### Table of formation energy, volume per atom and density of states near the Fermi level for crystals of space group P3m1

For 10 crystals of space group P3m1, the table lists formation energy, volume per atom and density of states near the Fermi level as calculated at the r2SCAN+rVV10 level in the unnamed plane-wave code. I cannot tell from these calculations whether every crystal listed can be made, and some are known only on paper.

| crystal | formation energy (eV/atom) | volume per atom (Å³) | DOS within 0.2 eV of the Fermi level (states/eV per atom) |
|---|---|---|---|
| RuW3CN3 | -0.059 | 10.2 | 0.6 |
| HfNbW2N4 | -0.823 | 10.5 | 0.5 |
| TiSi2C3 | 0.339 | 10.6 | 0.4 |
| In3NiPd | -0.377 | 18.6 | 0.3 |
| ZrSi2C3 | 0.408 | 11.4 | 0.3 |
| Ti2CoNi2Si4 | -0.618 | 13.7 | 0.3 |
| InGe2SbTe5 | -0.151 | 29.7 | 0.3 |
| PtWSe4 | -0.328 | 21.7 | 0.2 |
| Si2GeC3 | 0.497 | 11.6 | 0.1 |
| Ti2MnSe2S4 | -1.266 | 19.9 | 0.1 |

I find the largest value of volume per atom for InGe2SbTe5, 29.7 Å³, and the smallest for RuW3CN3, 10.2 Å³. I see a general tendency for the volume per atom to decrease as the density of states near the Fermi level increases.

InGe2SbTe5 and Si2GeC3 go against this: InGe2SbTe5 has the higher density of states near the Fermi level of the two (0.3 states/eV per atom against 0.1 states/eV per atom), yet its volume per atom is larger (29.7 Å³ against 11.6 Å³). The 4 crystals that contain carbon have a mean volume per atom of 10.9 Å³, against 19.0 Å³ for the others.